Overview of volume per atom and density in crystals that contain selenium

The volume per atom and density shown here for 7 crystals that contain selenium come from PET-MAD-S 1.6+D3(BJ) calculations run in UPET. The column for mean atomic mass is derived from the formula alone.

\begin{tabular}{lrrr}
\hline
crystal & mean atomic mass (u) & volume per atom (Å³) & density (g/cm³) \\
\hline
Ga6TeSe3S2 (Cm) & 70.6 & 24.383 & 4.81 \\
Zn2GeSe4 (I-42m) & 74.2 & 23.993 & 5.13 \\
AgBiP2Se6 (R-3) & 85.3 & 25.568 & 5.54 \\
HfSnSe4 (C2/m) & 102.2 & 25.852 & 6.56 \\
W2Se3S (P2/m) & 106.1 & 20.080 & 8.77 \\
In2HgSe4 (I-4) & 106.6 & 28.635 & 6.18 \\
Bi4Te3Se3 (R-3m) & 145.6 & 31.693 & 7.63 \\
\hline
\end{tabular}

As a rule, a higher mean atomic mass goes with a higher density in this table, though not in every case. One exception is In2HgSe4: its mean atomic mass is higher than that of HfSnSe4 (106.6 u against 102.2 u), yet its density is lower (6.18 g/cm³ against 6.56 g/cm³). Density is the mean atomic mass divided by the volume per atom. For In2HgSe4, a volume per atom of 28.635 Å³ against 25.852 Å³ for HfSnSe4 more than offsets its heavier atoms, which is why In2HgSe4 is the less dense crystal. Close in mean atomic mass (106.1 u and 106.6 u), W2Se3S and In2HgSe4 are clearly apart in density (8.77 g/cm³ and 6.18 g/cm³). The highest density in the table belongs to W2Se3S (8.77 g/cm³), the lowest to Ga6TeSe3S2 (4.81 g/cm³).